## Calculated transverse speed of sound, mean nearest-neighbour distance and formation energy for crystals that contain titanium

Calculations with PET-OMat-S in UPET gave the transverse speed of sound, mean nearest-neighbour distance and formation energy of 16 crystals that contain titanium shown in the table.

| crystal | structure | transverse speed of sound (km/s) | mean nearest-neighbour distance (Å) | formation energy (eV/atom) |
|---|---|---|---|---|
| ZrHf2TiN4 | C2/m | 3.7 | 2.22 | -1.79 |
| Ti4NbN5 | I4/m | 5.0 | 2.11 | -1.61 |
| ZrTi3Nb2N6 | P4/mmm | 4.4 | 2.13 | -1.47 |
| Ti2MoN3 | Immm | 4.1 | 2.11 | -1.26 |
| Ti2PtSi2 | P4/mbm | 3.4 | 2.47 | -0.90 |
| TiAlCN | P4/mmm | 5.8 | 2.11 | -0.87 |
| TiCr3N4 | Pm-3m | 4.4 | 2.08 | -0.78 |
| HfTiRu4Si4 | P4/mmm | 2.7 | 2.48 | -0.61 |
| Ti2GaRh | Pmmm | 2.2 | 2.74 | -0.59 |
| TiCo6Si3Ge3 | P-6m2 | 4.0 | 2.38 | -0.45 |
| TiNiGe2 | Pmn2_1 | 2.2 | 2.47 | -0.32 |
| TiCo3Rh3Mo | P4mm | 3.5 | 2.57 | -0.30 |
| TiTaAl8Co2 | Imm2 | 3.2 | 2.59 | -0.23 |
| TiAlCoW | Pmmm | 2.5 | 2.61 | -0.16 |
| KTiH3 | cubic perovskite | 3.4 | 2.17 | -0.07 |
| Ti3Zn | Pmm2 | 2.1 | 2.79 | -0.04 |

The largest value of formation energy belongs to Ti3Zn (-0.04 eV/atom), the smallest to ZrHf2TiN4 (-1.79 eV/atom). A higher formation energy mostly goes with a lower transverse speed of sound. TiAlCN and ZrHf2TiN4 do not follow this tendency. The formation energy of TiAlCN is higher (-0.87 eV/atom vs. -1.79 eV/atom), yet its transverse speed of sound is higher than that of ZrHf2TiN4 (5.8 km/s vs. 3.7 km/s). For the 6 entries that contain nitrogen, the mean formation energy is -1.30 eV/atom. It is -0.37 eV/atom for all other entries. Calculations like these do not establish that every listed crystal can be made. Some are known only on paper.